The table below lists the density of states near the Fermi level and work function of 15 films that contain aluminium, calculated with LDA in VASP. The geometries were not optimized with the present method. They had been relaxed with PBE in advance.

| crystal | crystal structure | film | DOS within 0.2 eV of the Fermi level (states/eV per atom) | work function (eV) |
|---|---|---|---|---|
| Al4Ni3(001) | C2/m | 9.1 Å | 0.552 | 4.68 |
| AlPt(001) | P2_13 | 7.4 Å | 0.325 | 4.82 |
| Al6In4Co5Ni5(110) | – | 10 Å, In at the surface | 0.530 | 4.42 |
| Al2CoCu(110) | Cmme | 8.5 Å | 0.516 | 4.89 |
| Al2AsP(11-20) | R-3m | 16.4 Å | 0.374 | 4.89 |
| TiAl4Cu(100) | P4/nmm | 4.0 Å | 0.784 | 4.02 |
| Al3Ni2Cu2(001) | C2/m | 17.6 Å | 0.390 | 4.70 |
| AlSb(100) | I-4m2 | 5.5 Å | 0.321 | 4.38 |
| YAlGe(100) | Cmcm | 6.1 Å | 0.475 | 3.72 |
| AlFe3(110) | Fm-3m | 4.1 Å | 0.923 | 4.90 |
| Al5W(10-10) | P6_322 | 12.8 Å | 0.358 | 4.31 |
| Al3In(100) | I4/mmm | 10.5 Å | 0.466 | 4.44 |
| Ti2AlGa(110) | Pmmm | 4.6 Å | 1.679 | 4.55 |
| TiAlNi2(110) | Heusler | 4.2 Å | 1.184 | 4.51 |
| MgAl2(010) | Cmmm | 6.3 Å | 0.639 | 4.08 |

Among the entries, AlFe3(110) has the largest work function, at 4.90 eV, and YAlGe(100) has the smallest work function, at 3.72 eV. Within this set, the density of states near the Fermi level shows no evident dependence on the work function. A similar work function does not imply a similar density of states near the Fermi level. For Al2AsP(11-20) and AlFe3(110), the work function is 4.89 eV and 4.90 eV, respectively, while the density of states near the Fermi level is 0.374 states/eV per atom and 0.923 states/eV per atom.